Table of calculated Fermi velocity and density of states near the Fermi level for crystals of space group I4/mmm

The Fermi velocity and density of states near the Fermi level reported here for 10 crystals of space group I4/mmm are calculated values. They were obtained with VASP, using r2SCAN+rVV10. The crystal structures were relaxed beforehand with r2SCAN. Mean atomic masses were obtained from the chemical formulas rather than from the calculations.

```
crystal  mean atomic mass (u)  mean Fermi velocity (×10⁵ m/s)  DOS within 0.2 eV of the Fermi level (states/eV per atom)
Zr3Ag                    95.4                           2.888                                                      1.153
GaRu3                    93.2                           3.687                                                      1.114
Zr3Sn                    98.1                           3.524                                                      0.882
Cr2In                    72.9                           3.422                                                      0.778
FeCo2Pd                  70.0                           3.959                                                      0.727
YB2                      36.8                           5.356                                                      0.546
Cd                      112.4                          14.646                                                      0.297
YC2                      37.6                           9.659                                                      0.243
WGe2                    109.7                           4.669                                                      0.198
MoGe2                    80.4                           4.173                                                      0.155
```

In general, a higher density of states near the Fermi level is accompanied by a lower Fermi velocity. Counter to this tendency, the Fermi velocity of Cd (14.646 ×10⁵ m/s) is higher than that of MoGe2 (4.173 ×10⁵ m/s), even though the density of states near the Fermi level of Cd is higher (0.297 states/eV per atom vs 0.155 states/eV per atom).